For 11 crystals of space group R-3m, the table reports minimum direct gaps as obtained from calculations with r2SCAN0. These calculations were carried out in VASP. All calculations start from structures that had been relaxed with PBEsol. The column of mean atomic masses is derived from the formulas, not from the calculations.

| crystal | mean atomic mass (u) | minimum direct gap (eV) |
|---|---|---|
| CdPbS2 | 96 | 2.58 |
| KNaI2 | 79 | 5.93 |
| MgPbS2 | 74 | 2.92 |
| Mg2ZnCdSe4 | 68 | 2.65 |
| BaCdF4 | 54 | 7.73 |
| ScInN2 | 47 | 4.84 |
| BaZnF4 | 46 | 7.77 |
| BaCaF4 | 42 | 9.88 |
| Mg2ZnCdO4 | 36 | 4.55 |
| Li4PCl | 16 | 2.39 |
| B | 11 | 3.07 |

At 9.88 eV, the minimum direct gap of BaCaF4 is the largest in the set. At 2.39 eV, that of Li4PCl is the smallest. Within this table, the minimum direct gap and the mean atomic mass show no evident correlation. A mean minimum direct gap of 8.46 eV is found for the 3 crystals that contain barium. The other crystals give a mean of 3.62 eV.